**Band gap and effective hole mass of crystals that contain sulfur: calculated values**

This table gives calculated values of the band gap and effective hole mass for 10 crystals that contain sulfur. The calculations used PBE and were carried out in SIESTA. The atomic positions and cell shapes were taken from earlier relaxations carried out with PBEsol. Unlike the other quantities, the mean atomic mass is determined by the formula alone and was not calculated.

```
crystal             band gap (eV)  hole mass (mₑ)  mean atomic mass (u)
LaNbPb2S3O3 (Pmm2)            1.5             1.0                 79.04
SnS2 (Fd-3m)                  1.1             0.8                 60.94
HfS2 (Pca2_1)                 1.1             0.4                 80.87
LiScS2 (P-6m2)                0.9             0.7                 29.00
LaNbPb2S5O (Pmm2)             0.9             0.5                 82.25
Mg2Zn2Te3S (Pm)               0.8             0.3                 74.28
Cd8Se7S (Pm)                  0.8             0.2                 92.76
LiGaSeS (Pmn2_1)              0.8             0.8                 46.92
NaFeS2O8 (C2/m)               0.8             1.7                 22.58
Zn3PbS4 (R3m)                 0.7             0.6                 66.45
```

The values of the effective hole mass span the interval between 0.2 mₑ, found for Cd8Se7S, and 1.7 mₑ, found for NaFeS2O8. A larger effective hole mass is, for the most part, accompanied by a lower mean atomic mass. One deviation concerns LaNbPb2S3O3 and LiScS2. The effective hole mass is larger for LaNbPb2S3O3, at 1.0 mₑ against 0.7 mₑ, but the mean atomic mass of LaNbPb2S3O3, 79.04 u, is higher than that of LiScS2, 29.00 u. Another exception concerns LaNbPb2S5O, whose effective hole mass of 0.5 mₑ is larger than the 0.3 mₑ of Mg2Zn2Te3S, while its mean atomic mass of 82.25 u is nonetheless higher than the 74.28 u of Mg2Zn2Te3S. The 3 crystals that contain oxygen have a mean effective hole mass of 1.1 mₑ, while the remaining crystals have a mean of 0.5 mₑ.